# Overview of the calculated formation energy and band gap of crystals of space group Cc

For 12 crystals of space group Cc, the formation energy and band gap were calculated with PBE using Quantum ESPRESSO 7.5, and the results are given in the table. As is common for PBE, the calculated band gaps are expected to be smaller than measured ones.

```
crystal	formation energy (eV/atom)	band gap (eV)
HfWO5	-2.65	2.332
Zr2SiN4	-1.27	2.025
Si5GeN8	-0.91	4.114
HfAu2S3	-0.68	2.177
Al4As3P	-0.52	1.467
AlAgTeSe	-0.47	1.005
AlIn3As4	-0.29	0.000
Si2PbN4	-0.11	0.749
InAuSn3	-0.08	0.000
NbGaBi	0.00	0.000
NbInBi	0.04	0.000
NbAlBi	0.06	0.000
```

Crystals with a higher formation energy tend to have a smaller band gap. The tendency does not hold for Si5GeN8 and HfWO5. With a formation energy of −0.91 eV/atom, Si5GeN8 exceeds HfWO5 (−2.65 eV/atom), but its band gap, 4.114 eV, is larger than that of HfWO5, 2.332 eV.